Calculated mean nearest-neighbour distance and transverse speed of sound of crystals of space group F-43m

Below we give the mean nearest-neighbour distance and transverse speed of sound for 12 crystals of space group F-43m, as calculated with PBEsol in VASP 6.6.1.

\begin{tabular}{lrr}
\hline
crystal & mean nearest-neighbour distance (Å) & transverse speed of sound (km/s) \\
\hline
KGaIn2 & 3.219 & 0.7 \\
Au4PbBi & 2.972 & 1.2 \\
CsRbSnBr6 & 2.881 & 1.2 \\
CsRbKCrF6 & 2.222 & 2.1 \\
Li4ZnCdCl8 & 2.406 & 2.1 \\
MgSc4ZnSe8 & 2.548 & 2.2 \\
TiCu4Pt & 2.501 & 2.6 \\
Li2CuSb & 2.709 & 2.7 \\
BeWO4 & 1.642 & 2.8 \\
BaSrZnTeO6 & 2.136 & 3.2 \\
MgAl4CdS8 & 2.424 & 3.3 \\
ZnAl4CdO8 & 1.940 & 4.1 \\
\hline
\end{tabular}

A larger mean nearest-neighbour distance mostly goes with a lower transverse speed of sound in this set. One exception is Li2CuSb: its mean nearest-neighbour distance is larger than that of CsRbKCrF6 (2.709 Å against 2.222 Å), yet its transverse speed of sound is higher (2.7 km/s against 2.1 km/s).